**Calculated density, volume per atom, formation energy and band gap of crystals of four elements**

Calculated values of density, volume per atom, formation energy and band gap are given below for 11 crystals of four elements. All were obtained with r2SCAN using VASP 6.6.1.

```
crystal            density (g/cm³)  volume per atom (Å³)  formation energy (eV/atom)  band gap (eV)
Th3FePt2Pb3 (P-6)             13.7                23.672                     -0.5468            0.0
ZrSi2Ge2C (Cm)                 4.7                17.974                      0.1013            0.0
HfTiAsC (P3m1)                 8.8                14.726                     -0.8556            0.0
Bi2Sb2Te3Se3 (Pm)              6.7                31.665                      0.0171            0.0
InCu3Ag2Sn2 (Pm)               8.8                17.989                      0.1017            0.0
AlGa2PN2 (I-4m2)               4.6                13.533                     -0.7262            0.5
NaLiTa2O6 (Amm2)               6.6                12.328                     -2.8828            3.1
Mg4ZrSnO8 (F-43m)              4.6                11.343                     -2.9051            3.3
Si2GeSnO8 (Imm2)               5.6                 9.273                     -2.2918            3.5
LuTa2AlO8 (P2)                 8.5                11.220                     -3.3870            4.2
ZrSi2GeO8 (P3)                 2.6                18.688                     -2.7902            5.3
```

The volume per atom ranges from 9.273 Å³ for Si2GeSnO8 to 31.665 Å³ for Bi2Sb2Te3Se3. Crystals with a larger volume per atom tend to have a higher formation energy as well.

Against this trend, the formation energy of ZrSi2GeO8 (-2.7902 eV/atom) is lower than that of AlGa2PN2 (-0.7262 eV/atom), even though the volume per atom of ZrSi2GeO8 (18.688 Å³) is larger than that of AlGa2PN2 (13.533 Å³). Th3FePt2Pb3 and ZrSi2Ge2C also depart from the tendency. Although a larger volume per atom is found for Th3FePt2Pb3 (23.672 Å³ against 17.974 Å³), its formation energy is lower, with -0.5468 eV/atom against 0.1013 eV/atom for ZrSi2Ge2C. When the 5 crystals that contain oxygen are taken separately, their mean volume per atom is 12.570 Å³, against 19.927 Å³ for all others.